**Table of crystals of the NiAs type: refractive index and volume per atom**

Below, the refractive index and volume per atom of 6 crystals of the NiAs type are shown. These values were obtained from r2SCAN calculations in the unnamed code. The mean atomic mass was not calculated here. It is given by the chemical formula alone.

| crystal | mean atomic mass (u) | long-wavelength refractive index | volume per atom (Å³) |
|---|---|---|---|
| AlN | 20.5 | 2.207 | 8.411 |
| SrO | 51.8 | 1.902 | 16.915 |
| MgS | 28.2 | 2.221 | 17.688 |
| BaO | 76.7 | 2.044 | 20.544 |
| MgSe | 51.6 | 2.412 | 20.549 |
| MgTe | 76.0 | 2.754 | 26.325 |

The volume per atom and the refractive index tend to rise together. A larger volume per atom is mostly found with a higher refractive index. Against this tendency, the refractive index of SrO (1.902) is lower than that of AlN (2.207), although SrO has a larger volume per atom (16.915 Å³ against 8.411 Å³). Of these crystals, 3 contain magnesium. Their mean refractive index is 2.462. For the others, it is 2.051.